## Table of electronic permittivity, birefringence and density for crystals of three elements

The table lists the electronic permittivity, birefringence and density of 13 crystals of three elements. All values were calculated with PBEsol in VASP 6.6.1.

```
crystal,structure,electronic relative permittivity,"birefringence, extraordinary less ordinary index",density (g/cm³)
AlAgS2,P6_3/mmc,7.28,0.2429,4.3
HfTiO4,P4/nbm,6.07,0.1427,7.9
HfSiO4,P-42_1m,4.36,0.0975,7.5
Na3NbO8,I-42m,2.91,0.0479,3.2
SrZrO3,I4/mcm,4.68,0.0346,5.5
CsCaBr3,P6_3/mmc,3.05,0.0157,3.8
YBiO3,P3m1,6.12,0.0032,8.0
KClO4,P4_2/nmc,2.20,0.0027,2.4
NaLi3Br4,Pm-3m,3.36,0.0000,3.5
NaLiO,half-Heusler,3.06,0.0000,2.2
ZnBe3O4,I-42m,3.48,-0.0054,4.1
LuInO3,R-3,4.54,-0.0691,8.5
HfTi3O8,I-42m,7.07,-0.3403,6.2
```

Among these crystals, AlAgS2 has the highest electronic permittivity (7.28) and KClO4 the lowest electronic permittivity (2.20). Where the density is higher, the electronic permittivity is mostly higher too. Not every crystal fits. LuInO3 has the higher density (8.5 g/cm³, against 4.3 g/cm³ for AlAgS2) but the lower electronic permittivity (4.54, against 7.28). Of the crystals listed, 3 contain sodium. Their mean electronic permittivity is 3.11, while the remaining crystals average 4.88.